### The Fermi velocity and density of crystals of space group P4/nmm

The calculations cover 6 crystals of space group P4/nmm. They were run with PBE in the unnamed plane-wave code. The table collects the resulting Fermi velocity and density. The mean atomic mass is not a calculated result. It follows directly from the formula.

```
crystal  mean Fermi velocity (×10⁵ m/s)  density (g/cm³)  mean atomic mass (u)
TiAl                                3.2              3.8                  37.4
TiCu                                3.8              6.4                  55.7
TiCo                                2.2              6.5                  53.4
TiAg                                4.0              7.5                  77.9
TiRu                                3.3              8.1                  74.5
GaBi                                6.4              8.4                 139.4
```

A higher mean atomic mass usually means a higher density in this table. The link is a tendency, not an exact one. One exception is TiCu against TiCo. TiCu has the higher mean atomic mass (55.7 u against 53.4 u). Yet its density is lower: 6.4 g/cm³ against 6.5 g/cm³. The highest density in the table is that of GaBi. The lowest is that of TiAl.